**Calculated band gap, electron affinity, ionisation energy and surface energy for films with (010) faces**

Calculated with PBEsol in GPAW 26.7.0, the band gap, electron affinity, ionisation energy and surface energy of 9 films with (010) faces are collected in the table below.

| crystal | crystal structure | film | band gap (eV) | electron affinity (eV) | ionisation energy (eV) | surface energy (J/m²) |
|---|---|---|---|---|---|---|
| ScAlN2(010) | Pmmn | 4.4 Å | 1.43 | 2.490 | 3.923 | 1.2 |
| Ga5SbAs4(010) | Imm2 | 10.2 Å | 0.30 | 4.314 | 4.615 | 0.7 |
| ZnCl2(010) | Pna2_1 | 7.8 Å | 3.65 | 3.724 | 7.370 | 0.3 |
| MgSnO2(010) | P2_1/m | 3.6 Å | 1.77 | 3.006 | 4.777 | 0.8 |
| Al2GaSb3(010) | Cm | 19.6 Å | 0.53 | 4.207 | 4.740 | 0.6 |
| ZnGeN2(010) | Pna2_1 | 12.8 Å | 1.61 | 4.460 | 6.066 | 1.8 |
| TlBiCl4(010) | Cmmm | 15.2 Å | 1.65 | 4.700 | 6.345 | 0.0 |
| Cd4Te2SeS(010) | Cm | 11.0 Å | 1.16 | 4.265 | 5.430 | 0.3 |
| Al5As4P(010) | Cm | 4.0 Å | 1.91 | 3.813 | 5.728 | 0.7 |

Where the band gap is larger, the ionisation energy is usually higher too. The tendency fails for ScAlN2(010) and Al2GaSb3(010). Although ScAlN2(010) has the larger band gap, 1.43 eV against 0.53 eV, its ionisation energy of 3.923 eV is lower than the 4.740 eV of Al2GaSb3(010).